The values in the table are not measured but calculated: maximum shift of a host atom, outward shift of the neighbours and maximum gap near the Fermi level for 8 point defects in crystals that contain magnesium, obtained with PBEsol in Quantum ESPRESSO 7.5.

```
crystal	crystal structure	defect	max. shift of a host atom (Å)	mean outward shift of neighbours (Å)	max. gap near the Fermi level (eV)
Mg2SiGeO6	R3	Ge-on-Si antisite, cell of 40 atoms	0.1	0.08	4.59
MgSiO3	C2/m	Mg-on-Si antisite, cell of 30 atoms	0.5	0.30	3.99
MgSiN2	I-42d	Mg-on-Si antisite, cell of 32 atoms	0.3	0.26	3.25
MgZnO2	R-3m	Mg-on-Zn antisite, +2.4% biaxial strain in the (0001) plane, cell of 28 atoms	0.0	-0.02	2.55
MgZn2O3	P-3m1	Zn vacancy, +3% biaxial strain in the (0001) plane, cell of 23 atoms	0.2	0.13	1.87
MgZn3O4	Pm-3m	O vacancy (next to 2 Mg and 4 Zn), cell of 31 atoms	0.1	-0.06	1.43
MgZnCd3Te5	Cm	Cd vacancy (site 2 of 3), cell of 29 atoms	0.3	-0.31	1.04
MgZn2Cd3O6	P3m1	O vacancy (site 5 of 6), cell of 35 atoms	0.3	-0.31	0.52
```

In this set, no crystal has a maximum gap near the Fermi level above that of the Ge-on-Si antisite in Mg2SiGeO6 (4.59 eV), and none has one below that of the O vacancy in MgZn2Cd3O6 (0.52 eV). As a rule, the maximum gap near the Fermi level and the outward shift of the neighbours rise together here, although the rule need not hold for every pair. Check the Ge-on-Si antisite in Mg2SiGeO6 and the Mg-on-Si antisite in MgSiN2 for yourself. The Ge-on-Si antisite in Mg2SiGeO6 has the larger maximum gap near the Fermi level (4.59 eV, against 3.25 eV for the Mg-on-Si antisite in MgSiN2), yet its outward shift of the neighbours (0.08 Å) is smaller than that of the Mg-on-Si antisite in MgSiN2 (0.26 Å). Splitting the table helps: the 3 crystals that contain silicon average 3.94 eV in maximum gap near the Fermi level, while the others average 1.48 eV.